Using PBEsol calculations run in ABINIT, the density of states near the Fermi level, lattice parameter c and volume per atom were determined for 18 crystals with the hcp structure. The results are shown below.

```
crystal	DOS within 0.2 eV of the Fermi level (states/eV per atom)	c (Å)	volume per atom (Å³)
Ta	1.2	5.09	18.134
In	0.5	5.27	25.791
Hf	0.8	5.00	21.644
Pb	0.5	5.84	30.009
K	0.7	7.72	71.002
Li	0.5	4.99	20.235
Re	0.8	4.45	14.553
Ir	1.1	4.41	14.147
La	1.8	5.94	34.402
Os	0.6	4.31	13.877
Ca	1.2	6.34	40.748
Zr	1.0	5.13	22.471
Be	0.1	3.55	7.884
Ag	0.3	4.68	16.747
Y	1.9	5.60	31.390
Al	0.4	4.72	16.272
Rh	1.6	4.33	13.575
Sc	1.9	5.08	23.658
```

The lattice parameter c ranges from 3.55 Å for Be to 7.72 Å for K. The volume per atom and the lattice parameter c broadly rise together. Where the volume per atom is larger, the lattice parameter c is usually larger too. Comparing Hf with Ta shows a departure from the tendency: Hf has the larger volume per atom (21.644 Å³ versus 18.134 Å³) but the smaller lattice parameter c (5.00 Å versus 5.09 Å).